The table lists 12 crystals of space group C222 with their mean nearest-neighbour distance, formation energy and Young's modulus. All values were calculated with PET-OMAD-S in UPET.

| crystal | mean nearest-neighbour distance (Å) | formation energy (eV/atom) | Young's modulus (GPa) |
|---|---|---|---|
| Mg3Cu2Ag3 | 2.743 | -0.10 | 78.5 |
| AlGa2In3Sb6 | 2.706 | -0.09 | 59.1 |
| ZrHfTi2Si4Ge4 | 2.629 | -0.56 | 211.0 |
| Hf2TiSi6 | 2.593 | -0.59 | 208.6 |
| TiNb2Si6 | 2.548 | -0.66 | 269.4 |
| ZrTaMo2Si8 | 2.547 | -0.54 | 273.6 |
| AlGa2In3As6 | 2.513 | -0.26 | 74.8 |
| Ti2NbVSi8 | 2.502 | -0.64 | 274.4 |
| AlGa2In3P6 | 2.417 | -0.31 | 88.9 |
| Nb8CN5 | 2.152 | -1.10 | 350.4 |
| Si3GeC2 | 2.004 | 0.18 | 241.8 |
| AlGa2In2N5 | 1.990 | -0.50 | 193.7 |

As a tendency, the Young's modulus is lower in crystals whose formation energy is higher. Compare Si3GeC2 with AlGa2In3P6. The formation energy is 0.18 eV/atom for Si3GeC2 and -0.31 eV/atom for AlGa2In3P6. The Young's modulus is 241.8 GPa for Si3GeC2 and 88.9 GPa for AlGa2In3P6, so it is higher for the crystal with the higher formation energy. The Young's modulus ranges from 59.1 GPa for AlGa2In3Sb6 to 350.4 GPa for Nb8CN5.